The table below lists the longitudinal speed of sound, bulk modulus and transverse speed of sound of 14 crystals that contain selenium, all calculated with SevenNet-l3i5 in SevenNet.

| crystal | structure | longitudinal speed of sound (km/s) | bulk modulus (GPa) | transverse speed of sound (km/s) |
|---|---|---|---|---|
| Mg2Hg3Se5 | Imm2 | 3.191 | 41.7 | 1.53 |
| AlGa2InSe6 | Cm | 2.674 | 19.4 | 1.51 |
| Zn2SeS | P3m1 | 4.563 | 62.3 | 2.32 |
| WSe3O12 | R-3 | 6.426 | 105.8 | 4.21 |
| ZnHgSeS | R3m | 3.357 | 48.7 | 1.60 |
| Cd4PbSe5 | C2/m | 3.646 | 60.7 | 1.87 |
| LiGaSe2 | Ima2 | 3.522 | 32.6 | 1.81 |
| Zn6Be2TeSeS6 | Pm | 5.004 | 67.1 | 2.56 |
| ZnBe2CdTeSe3 | Pmm2 | 4.132 | 54.2 | 2.17 |
| MgGa2Se2S2 | C2 | 4.002 | 35.0 | 2.23 |
| Li2ZnGeSe2S2 | Fmm2 | 4.118 | 38.3 | 2.14 |
| Gd8SeS3O8 | P-3m1 | 4.873 | 106.5 | 2.64 |
| Zn3Cd2Te3Se2 | Cm | 3.507 | 44.0 | 1.76 |
| ZnCu2GeTeSe3 | P1 | 3.902 | 57.0 | 1.90 |

Gd8SeS3O8 has the highest bulk modulus in the table, 106.5 GPa, and AlGa2InSe6 the lowest bulk modulus, 19.4 GPa. A tendency can be seen for the bulk modulus to be higher in crystals whose longitudinal speed of sound is higher. For MgGa2Se2S2 and ZnHgSeS the tendency does not hold. With 4.002 km/s, the longitudinal speed of sound of MgGa2Se2S2 is higher than the 3.357 km/s of ZnHgSeS, yet its bulk modulus, 35.0 GPa, is lower than 48.7 GPa. Further, the bulk modulus of LiGaSe2 (32.6 GPa) is lower than that of Mg2Hg3Se5 (41.7 GPa), even though LiGaSe2 has the higher longitudinal speed of sound of the two, with 3.522 km/s against 3.191 km/s. Averaged over the 3 crystals that contain gallium, the bulk modulus is 29.0 GPa. For the remaining crystals the mean is 62.4 GPa.